**Results for point defects in crystals that contain tantalum: maximum atomic spin moment, maximum gap near the Fermi level and defect formation energy**

The table below gives the maximum atomic spin moment, maximum gap near the Fermi level and defect formation energy of 9 point defects in crystals that contain tantalum, all calculated with r2SCAN in GPAW 26.7.0.

```
crystal,crystal structure,defect,max. spin moment of an atom (μB),max. gap near the Fermi level (eV),defect formation energy (eV)
TaFeSb,half-Heusler,"Fe-on-Sb antisite, cell of 24 atoms",3.08,0.2,3.0
YTaSi2O8,I-4,"Si vacancy (site 1 of 2), cell of 23 atoms",0.49,2.3,13.8
YTaGe2O8,I-4m2,"Ge vacancy (site 2 of 2), cell of 35 atoms",0.50,2.3,10.4
TaAgO3,R-3c,"Ag vacancy, cell of 39 atoms",0.10,2.4,1.0
LuYTa2O8,C2,"Ta interstitial, cell of 25 atoms",0.31,2.7,5.1
Ta2O5,C2/c,"H interstitial, cell of 29 atoms",0.36,3.4,1.1
YTaO4,P2/c,"Y-on-Ta antisite, cell of 24 atoms",0.38,3.6,4.3
Rb3TaO8,I-42m,"Rb vacancy (12-fold site), cell of 23 atoms",0.09,3.9,4.5
K3TaO8,I-42m,"K vacancy (4-fold site), cell of 23 atoms",0.08,3.9,4.6
```

The table suggests that the maximum atomic spin moment tends to be smaller in crystals whose maximum gap near the Fermi level is larger, at least as a rule. There are exceptions, such as the Y-on-Ta antisite in YTaO4 compared with the Ag vacancy in TaAgO3. The maximum gap near the Fermi level is larger for the Y-on-Ta antisite in YTaO4, at 3.6 eV rather than 2.4 eV, and yet the maximum atomic spin moment is larger, at 0.38 μB rather than 0.10 μB.

For clarity, the defects are neutral and their energies assume atoms are exchanged with the pure elements.